The table lists the degrees of spin polarisation near the Fermi level of 17 crystals of three elements, calculated with vdW-DF in SIESTA. Relaxed structures from PBE served as input for the calculations reported here. The mean atomic mass is not a calculated result but follows directly from the chemical formula.

```
crystal            degree of spin polarisation (%)  mean atomic mass (u)
FeCuP (P-62m)                                 0.52                    50
PtMoSe4 (Cmmm)                                5.89                   101
VMoSe4 (Cmmm)                                 9.98                    77
Mn2CoPd (P-6m2)                              18.22                    69
TiCuBi (P6_3/mmc)                            22.44                   107
TaFeSe4 (Cmmm)                               26.20                    92
SrRuO3 (I4/mcm)                              34.95                    47
Mn3CoNi4 (Cmmm)                              36.55                    57
TaCrSe4 (Cmmm)                               56.99                    91
FePtSb (P-62m)                               62.32                   124
FeCoNi (P2/m)                                63.70                    58
CoNi2Pt (P4mm)                               70.17                    93
CoNi2Pd (P-6m2)                              72.25                    71
Fe2CoPd (P-6m2)                              75.51                    69
TaVSe4 (Cmmm)                                77.54                    91
Co4CuPd (P4/mmm)                             79.46                    68
AlFe2W (Heusler)                             90.04                    81
```

No clear relation between the mean atomic mass and the degree of spin polarisation near the Fermi level is seen in this table.